The values in the following table are elastic constant C11, maximum zone-centre phonon frequency without LO shift and Young's modulus for 14 crystals that contain scandium, all computed with PBE in the unnamed code.

```
crystal            structure  C11 (GPa)  max. phonon at Γ, no LO shift (cm⁻¹)  Young's modulus (GPa)
Sc2HgS4                P-42m       37.9                                   334                   27.4
Y3ScHg4                Im-3m       89.4                                   156                   71.4
YScGe                 I4/mmm      117.7                                   243                  117.4
ScAuSn          half-Heusler      131.7                                   194                  112.8
ScTl3C3             P6_3/mmc      166.0                                   524                   93.3
ScZnTlO4                 R3m      202.7                                   549                  116.3
ScIn3C3             P6_3/mmc      234.2                                   621                  167.8
LaScAlBiO6                R3      238.2                                   585                  125.6
Sc2AlBiO6                 R3      274.9                                   630                  169.5
ScAlB2N4               P-42m      297.1                                   854                  201.6
Sc5PN4                  R-3m      307.9                                   589                  273.0
YSc4N5                I4/mmm      377.6                                   617                  339.5
ScAlO3      cubic perovskite      383.7                                   837                  320.7
Sc4GaN5                 R-3m      396.6                                   647                  300.0
```

Sc4GaN5 has the highest elastic constant C11 here, at 396.6 GPa, and Sc2HgS4 the lowest, at 37.9 GPa. On the whole, the elastic constant C11 rises with the Young's modulus: where the Young's modulus is higher, the elastic constant C11 is mostly higher too. Compare YScGe and ScTl3C3: Young's modulus 117.4 GPa and 93.3 GPa, elastic constant C11 117.7 GPa and 166.0 GPa. Here the crystal with the higher Young's modulus has the lower elastic constant C11, against the trend. Averaged over the 4 crystals that contain nitrogen, the elastic constant C11 is 344.8 GPa. For the rest it is 187.6 GPa.